A table of maximum atomic spin moments for crystals of three elements

Using HSE06@PBE in GPAW, we calculated the maximum atomic spin moments of 6 crystals of three elements, and the results are listed below. The geometries come from an earlier relaxation with PBE. Unlike the other columns, the mean atomic mass comes straight from the formula rather than from the calculations.

| crystal | max. spin moment of an atom (μB) | mean atomic mass (u) |
|---|---|---|
| K2ReBr6 (Fm-3m) | 2.21 | 82.6 |
| K2ReCl6 (Fm-3m) | 2.20 | 53.0 |
| K2ReI6 (Fm-3m) | 2.20 | 114.0 |
| LiRuF6 (R-3) | 2.11 | 27.7 |
| Rb4MoSe4 (P-43m) | 1.40 | 83.7 |
| Rb4MoS4 (P-43m) | 1.35 | 62.9 |

Of all entries, K2ReBr6 has the largest maximum atomic spin moment at 2.21 μB, and Rb4MoS4 has the smallest maximum atomic spin moment at 1.35 μB. For these crystals, maximum atomic spin moment and mean atomic mass do not follow each other in any clear way. The 3 crystals that contain rhenium have a mean maximum atomic spin moment of 2.20 μB. The rest average 1.62 μB. Consider the series K2ReCl6 2.20 μB, K2ReBr6 2.21 μB, K2ReI6 2.20 μB, where one element moves down its group. The maximum atomic spin moment changes direction along the way.